The table lists density and band gap for 8 crystals that contain tellurium. All values were calculated with AM05 in SIESTA.

\begin{tabular}{lrrr}
\hline
crystal & structure & density (g/cm³) & band gap (eV) \\
\hline
ZnHg3TeSe2S & Pm & 7.21 & 0.00 \\
MgZnTe2 & P3m1 & 4.64 & 1.54 \\
AlGaTeS2 & Imm2 & 3.76 & 1.94 \\
CdHgTeSe & R3m & 6.72 & 0.00 \\
VTe & Cmcm & 7.00 & 0.00 \\
ZnTe & NiAs type & 6.88 & 0.00 \\
CaTe & NiAs type & 4.34 & 1.67 \\
TiTe & NiAs type & 6.99 & 0.00 \\
\hline
\end{tabular}

Density and band gap tend to move in opposite directions. Where the density is higher, the band gap is usually smaller. The density ranges from 3.76 g/cm³ for AlGaTeS2 to 7.21 g/cm³ for ZnHg3TeSe2S.